**Table of calculated minimum direct gap and effective electron mass: crystals that contain boron**

For 6 crystals that contain boron, the minimum direct gap and effective electron mass were calculated with MS2, using GPAW 26.7.0. The results are given in the table below. The crystal structures had been relaxed with r2SCAN before these calculations were run. The mean atomic mass is taken from the formula of each crystal and was not calculated.

```
crystal	structure	minimum direct gap (eV)	mean atomic mass (u)	electron mass (mₑ)
BPO4	I-4	8.34	18	0.55
GaBP2	P3m1	1.60	36	0.31
AlB2SbP2	P3m1	1.20	39	0.36
GaB2SbP2	P3m1	1.05	46	0.33
B2PN	P-4m2	1.75	17	0.35
VBO4	I-4	3.22	21	2.61
```

In most cases, a larger minimum direct gap goes together with a larger effective electron mass. One exception: BPO4 has a larger minimum direct gap than VBO4 (8.34 eV against 3.22 eV), while the effective electron mass of BPO4 is smaller (0.55 mₑ against 2.61 mₑ). Of the crystals in the table, VBO4 has the largest effective electron mass, at 2.61 mₑ, and GaBP2 has the smallest, at 0.31 mₑ.